### Crystals of space group Immm: shear modulus, Debye temperature and longitudinal speed of sound

Please find below the shear modulus, Debye temperature and longitudinal speed of sound of 8 crystals of space group Immm, which I calculated with PET-OMat-S in UPET 0.3.1.

<table>
<tr><th>crystal</th><th>shear modulus (GPa)</th><th>elastic Debye temperature (K)</th><th>longitudinal speed of sound (km/s)</th></tr>
<tr><td>Mg2VO3</td><td>108.0</td><td>786.64</td><td>8.5</td></tr>
<tr><td>HfTi2N3</td><td>144.8</td><td>629.09</td><td>7.3</td></tr>
<tr><td>Ni2Pd</td><td>67.4</td><td>375.17</td><td>5.3</td></tr>
<tr><td>SrY2CoO5</td><td>54.2</td><td>437.52</td><td>5.8</td></tr>
<tr><td>V2MoSnO8</td><td>98.7</td><td>630.56</td><td>7.9</td></tr>
<tr><td>Co2NiPd2Si10</td><td>32.5</td><td>346.59</td><td>6.0</td></tr>
<tr><td>Zr2HfN3</td><td>131.0</td><td>543.21</td><td>6.7</td></tr>
<tr><td>Al4InN5</td><td>149.7</td><td>840.04</td><td>9.0</td></tr>
</table>

Crystals with a higher Debye temperature tend, on the whole, to have a higher longitudinal speed of sound as well. An exception can be seen in Ni2Pd, whose Debye temperature (375.17 K) is higher than that of Co2NiPd2Si10 (346.59 K), while its longitudinal speed of sound (5.3 km/s) is lower than that of Co2NiPd2Si10 (6.0 km/s). At 9.0 km/s, the longitudinal speed of sound of Al4InN5 is the highest in the table. That of Ni2Pd, at 5.3 km/s, is the lowest.